The table below lists distance to the site's neighbours, change in volume per atom and substitution energy for 10 boron-doped crystals, all calculated at the SevenNet-0 level with SevenNet.

| crystal | crystal structure | defect | mean distance to neighbours (Å) | change in volume (%) | substitution energy (eV) |
|---|---|---|---|---|---|
| TiC | rock salt | B-doped, cell of 54 atoms | 2.2419 | 0.4 | 0.89 |
| C | diamond | B-doped, +0.5% biaxial strain in the (111) plane, cell of 32 atoms | 1.5896 | 0.4 | 0.91 |
| Si5SnC6 | P3m1 | B-doped, cell of 48 atoms | 2.1125 | 0.4 | 0.34 |
| Zr3HfN4 | P-6m2 | B-doped, cell of 32 atoms | 2.3354 | 1.1 | 2.38 |
| Ge | diamond | B-doped, cell of 32 atoms | 2.1256 | -3.7 | 0.95 |
| SiC | R3m | B-doped, cell of 40 atoms | 2.0025 | 1.1 | 1.59 |
| CaCdC2O6 | R-3 | B-doped, cell of 40 atoms | 1.3833 | 0.6 | -1.22 |
| InCuSiSe4 | I-4 | B-doped, cell of 35 atoms | 2.0872 | -1.7 | 1.12 |
| Si3Sn | Cm | B-doped, cell of 24 atoms | 2.2342 | -3.0 | 0.42 |
| Nb6AlSiC4 | P-6m2 | B-doped, cell of 48 atoms | 2.2675 | 0.3 | -0.04 |

Ranked by distance to the site's neighbours, B-doped Zr3HfN4 stands at the top with 2.3354 Å and B-doped CaCdC2O6 at the bottom with 1.3833 Å. No clear connection between distance to the site's neighbours and change in volume per atom appears in these results.